Crystals of space group P-43m that contain phosphorus: density, minimum direct gap and lattice parameter a

Calculated values of density, minimum direct gap and lattice parameter a for 6 crystals of space group P-43m that contain phosphorus follow. Method: WC. Program: SIESTA 5.4.2. Unlike the other columns, the mean atomic mass comes from the formula alone.

<table>
<tr><th>crystal</th><th>density (g/cm³)</th><th>mean atomic mass (u)</th><th>minimum direct gap (eV)</th><th>a (Å)</th></tr>
<tr><td>Y3ZnTlP4</td><td>4.18</td><td>73.37</td><td>1.7</td><td>6.4027</td></tr>
<tr><td>GaIn3P4</td><td>4.56</td><td>67.26</td><td>0.8</td><td>5.8061</td></tr>
<tr><td>Ga4As3P</td><td>4.92</td><td>66.83</td><td>0.6</td><td>5.6508</td></tr>
<tr><td>Al4Sb3P</td><td>3.85</td><td>63.02</td><td>0.9</td><td>6.0123</td></tr>
<tr><td>AlIn3P4</td><td>4.20</td><td>61.92</td><td>1.2</td><td>5.8050</td></tr>
<tr><td>Al3InP4</td><td>3.03</td><td>39.96</td><td>1.6</td><td>5.5952</td></tr>
</table>

The lattice parameter a mostly follows the mean atomic mass, being larger in crystals whose mean atomic mass is higher. GaIn3P4 is an exception: its mean atomic mass is higher than that of Al4Sb3P (67.26 u against 63.02 u), yet its lattice parameter a is smaller (5.8061 Å against 6.0123 Å).

Crystals that contain indium (3 in the table) average 5.7354 Å in lattice parameter a, the remaining ones 6.0219 Å. The lattice parameter a ranges from 5.5952 Å for Al3InP4 to 6.4027 Å for Y3ZnTlP4.